Computed density and mean nearest-neighbour distance of crystals that contain copper

Below are the density and mean nearest-neighbour distance of 11 crystals that contain copper. None of these numbers are measured. They come from PBEsol calculations done in GPAW 26.7.0.

<table>
<tr><th>crystal</th><th>density (g/cm³)</th><th>mean nearest-neighbour distance (Å)</th></tr>
<tr><td>Na2CuF4 (P2_1/c)</td><td>3.59</td><td>2.02</td></tr>
<tr><td>ZnCuS2 (P-4m2)</td><td>4.43</td><td>2.26</td></tr>
<tr><td>In2Cu (Amm2)</td><td>7.62</td><td>2.74</td></tr>
<tr><td>Cu3BiS4 (P-43m)</td><td>5.52</td><td>2.31</td></tr>
<tr><td>Cr4AlCuSe8 (F-43m)</td><td>5.54</td><td>2.42</td></tr>
<tr><td>Na3CuO2 (Ibam)</td><td>3.35</td><td>2.10</td></tr>
<tr><td>TaCu2AgSe4 (P-42m)</td><td>6.33</td><td>2.45</td></tr>
<tr><td>Co7Cu2Ag3 (P3m1)</td><td>9.69</td><td>2.49</td></tr>
<tr><td>InCu (Imma)</td><td>8.66</td><td>2.61</td></tr>
<tr><td>Cu3PS4 (P-43m)</td><td>4.28</td><td>2.17</td></tr>
<tr><td>Al2Co5Cu3 (Pm)</td><td>7.83</td><td>2.44</td></tr>
</table>

In most cases, a crystal whose mean nearest-neighbour distance is larger also has a density that is higher. An example that does not fit is In2Cu against Co7Cu2Ag3: 2.74 Å against 2.49 Å in mean nearest-neighbour distance, but 7.62 g/cm³ against 9.69 g/cm³ in density, so the density of In2Cu is lower. Splitting the table helps here: the 3 crystals that contain sulfur average 4.74 g/cm³ in density, the others 6.58 g/cm³.